Crystals that contain germanium: minimum direct gaps

Calculated minimum direct gaps are given for 7 crystals that contain germanium, using PBEsol as implemented in VASP. The structures used here come from relaxations with r2SCAN. Mean atomic masses follow directly from the chemical formulae and were not computed.

| crystal | minimum direct gap (eV) | mean atomic mass (u) |
|---|---|---|
| Ge3N4 (I-43d) | 1.9 | 39 |
| Zn2Ge2AsP3 (C2) | 1.1 | 55 |
| Ge3N4 (Fd-3m) | 2.1 | 39 |
| Ge2SnTe2Se (P3m1) | 0.5 | 100 |
| Ge3N4 (P6_3/m) | 2.1 | 39 |
| Ge3N4 (P31c) | 2.3 | 39 |
| HfSi2GeO8 (P3m1) | 4.1 | 36 |

The largest minimum direct gap in the table belongs to HfSi2GeO8 (4.1 eV), the smallest to Ge2SnTe2Se (0.5 eV). Where the mean atomic mass is higher, the minimum direct gap is usually smaller.